Using PBEsol as implemented in VASP 6.6.1, the density, elastic constant C12, elastic constant C44 and longitudinal speed of sound were calculated for 15 crystals of space group I-4m2 that contain sulfur. The results are shown below. It is worth remembering that calculations like these do not show which of the crystals can be made. Some exist only on paper.

\begin{tabular}{lrrrr}
\hline
crystal & density (g/cm³) & C12 (GPa) & C44 (GPa) & longitudinal speed of sound (km/s) \\
\hline
MgZn2Se2S & 4.254 & 31 & 28.72 & 4.683 \\
Zn2CdSe2S & 5.198 & 34 & 31.49 & 4.305 \\
Be2Cd3Se4S & 5.179 & 35 & 25.93 & 4.251 \\
Mg3Te2S & 3.406 & 28 & 17.61 & 4.156 \\
In2CuSbS2 & 5.316 & 36 & 24.84 & 4.016 \\
Mg2CdS3 & 3.061 & 37 & 26.83 & 5.209 \\
Zn2CdSeS2 & 4.849 & 36 & 33.68 & 4.584 \\
Ga2CuAsS2 & 4.794 & 34 & 49.43 & 5.198 \\
Be2CdS3 & 3.639 & 34 & 46.49 & 6.101 \\
Ga2CuSbS2 & 4.992 & 36 & 39.48 & 4.676 \\
Zn2HgS3 & 5.595 & 39 & 36.04 & 4.366 \\
Zn2HgSe2S & 6.197 & 35 & 32.03 & 3.920 \\
Cd3Te2S & 5.606 & 29 & 19.68 & 3.446 \\
Mg4CdS5 & 2.675 & 36 & 27.32 & 5.567 \\
BeCd2Te2S & 5.392 & 27 & 27.76 & 3.883 \\
\hline
\end{tabular}

On the whole, the longitudinal speed of sound decreases as the density increases. Check Ga2CuSbS2 and Mg3Te2S for yourself. Ga2CuSbS2 has the higher density (4.992 g/cm³, against 3.406 g/cm³ for Mg3Te2S), yet its longitudinal speed of sound (4.676 km/s) is higher than that of Mg3Te2S (4.156 km/s). Splitting the table helps: the 4 crystals that contain magnesium average 3.349 g/cm³ in density, while the others average 5.160 g/cm³. The density ranges from 2.675 g/cm³ for Mg4CdS5 up to 6.197 g/cm³ for Zn2HgSe2S.